This table gives calculated values of the work function and density of states near the Fermi level for 7 films that contain arsenic. The calculations used LDA as implemented in SIESTA. The crystal structures had been relaxed with r2SCAN before these calculations.

| crystal | crystal structure | film | work function (eV) | DOS within 0.2 eV of the Fermi level (states/eV per atom) |
|---|---|---|---|---|
| In2AsP(11-20) | R-3m | 5.9 Å | 4.695 | 0.806 |
| CuAsS(010) | Pnma | 3.8 Å | 5.271 | 0.168 |
| Hf4BiAsP2(11-20) | P-6m2 | 9.3 Å | 4.081 | 0.422 |
| CaAs(10-10) | P-62m | 18.0 Å | 2.982 | 0.187 |
| MoAs2(010) | C2/m | 4.9 Å | 4.803 | 0.660 |
| RuAs(001) | Pnma | 6.3 Å | 5.116 | 0.812 |
| GaNiPdAs(010) | Pmn2_1 | 11.3 Å | 4.992 | 0.486 |

Knowing the density of states near the Fermi level of a crystal in this table says little about its work function. The highest density of states near the Fermi level in the table belongs to RuAs(001) (0.812 states/eV per atom), the lowest to CuAsS(010) (0.168 states/eV per atom).